### Computed values of band gaps for crystals that contain caesium

For 10 crystals that contain caesium, the band gaps were calculated with r2SCAN, using GPAW, and are given below. Structural relaxation had been done beforehand with PBE. The column of mean atomic mass was derived from the formulas alone.

```
crystal	band gap (eV)	mean atomic mass (u)
CsRbAu2 (P4/mmm)	1.00	153.1
Cs2AgBi (Cmcm)	1.08	145.7
CsI (CsCl type)	4.39	129.9
Cs2Au2I3Cl3 (Fmm2)	0.68	114.7
Cs2PtC2 (P-3m1)	1.37	97.0
CsPbCl3 (cubic perovskite)	2.52	89.3
Cs4SnS4 (P-43m)	2.63	86.5
CsInSO (Pmm2)	0.63	73.9
Cs2LaAgCl6 (Fm-3m)	4.16	72.5
Cs2Zn3SN2 (P6/mmm)	0.54	65.3
```

No clear relation between the mean atomic mass and the band gap was seen in this table. The mean atomic mass of CsInSO, 73.9 u, was close to that of Cs2LaAgCl6, 72.5 u. Their band gaps differed clearly, however: 0.63 eV against 4.16 eV.